**Table of change in volume per atom and distance to the site's neighbours for point defects in crystals that contain silicon**

The table lists the change in volume per atom and distance to the site's neighbours of 12 point defects in crystals that contain silicon, as calculated with SevenNet-0 in SevenNet.

| crystal | crystal structure | defect | change in volume (%) | mean distance to neighbours (Å) |
|---|---|---|---|---|
| Hf2SiC | Imm2 | O-doped, cell of 32 atoms | 1.94 | 2.1507 |
| Si5Ge3 | P3m1 | Al-doped, cell of 32 atoms | 0.43 | 2.4562 |
| SiGeO4 | Cmmm | 25% N, +2% biaxial strain in the (001) plane | 1.36 | 1.8768 |
| Si2GeSn | P-4m2 | As-doped, cell of 32 atoms | −1.31 | 2.4346 |
| SrSi6N8 | Imm2 | 12.5% C | 0.62 | 1.7324 |
| Hf3Si2 | P4/mbm | Al-doped, cell of 30 atoms | 0.85 | 2.7896 |
| W5Si8Ge2 | C2/m | 20% Ta | 1.36 | 2.6795 |
| Si7Ge | P-43m | Al-doped, cell of 64 atoms | 0.27 | 2.4523 |
| Si2N2O | Cmc2_1 | Pd-doped, cell of 60 atoms | 1.43 | 1.9667 |
| Si5Ge4Sn3 | P3m1 | Ga-doped, cell of 36 atoms | 0.09 | 2.4760 |
| Mg2SiSnN4 | I-4 | Ge-doped, cell of 32 atoms | −2.37 | 1.9071 |
| Si3GeO8 | C2 | Al-doped, cell of 24 atoms | 7.73 | 1.7440 |

No clear relation between the change in volume per atom and the distance to the site's neighbours is seen in this table.